# Computed Debye temperature, shear modulus and density for crystals of the Cu3Au type

Listed below are the Debye temperature, shear modulus and density of 12 crystals of the Cu3Au type. All values were calculated with vdW-DF-cx in SIESTA 5.4.2.

```
crystal	elastic Debye temperature (K)	shear modulus (GPa)	density (g/cm³)
YPb3	118.7	12.0	10.4
ScIn3	224.9	26.1	7.2
YIn3	232.2	30.4	7.4
ScGa3	337.6	42.5	6.2
YAl3	511.3	64.1	3.7
ScAl3	614.6	71.0	3.0
YPt3	294.2	85.1	16.5
NbRh3	510.9	163.6	11.6
HfIr3	377.1	163.7	20.6
TaRh3	470.4	168.9	14.1
NbIr3	462.2	222.3	18.9
TaIr3	439.6	227.4	21.3
```

The crystals with a higher density mostly also have a higher shear modulus. YPb3 runs against this tendency: its density is higher than that of ScAl3 (10.4 g/cm³ vs. 3.0 g/cm³), but its shear modulus is lower (12.0 GPa vs. 71.0 GPa). In the series ScAl3 3.0 g/cm³, ScGa3 6.2 g/cm³, ScIn3 7.2 g/cm³, one element moves down its group and the density increases at each step. Averaged over the 3 crystals that contain iridium, the density is 20.3 g/cm³. The remaining crystals average 8.9 g/cm³.